### Computed band gaps, crystals of space group P4/mmm

For 11 crystals of space group P4/mmm I calculated the band gaps with G0W0@LDA, using ABINIT 10.8.3. The results are in the table. I did not relax the structures with the method used for these numbers. They were relaxed with PBE first. Unlike the other columns, the mean atomic mass follows directly from the formula.

```
crystal,mean atomic mass (u),band gap (eV)
YAlN2,36,0.71
ScInN2,47,1.04
BaPbO2,94,1.34
Mg2TeS,52,2.00
CsPbBr2Cl,107,2.95
BaSrO2,64,4.04
CsTlIBr,136,4.39
CdPbF4,66,5.22
ScHF2,21,6.81
CsRbCl2,72,7.40
YHF2,32,7.78
```

Of all entries, YHF2 comes out with the largest band gap (7.78 eV). The smallest band gap is that of YAlN2, at 0.71 eV. There is no clear tendency linking mean atomic mass and band gap among these entries. Mean band gap: 6.60 eV for the 3 crystals that contain fluorine, 2.98 eV for the others.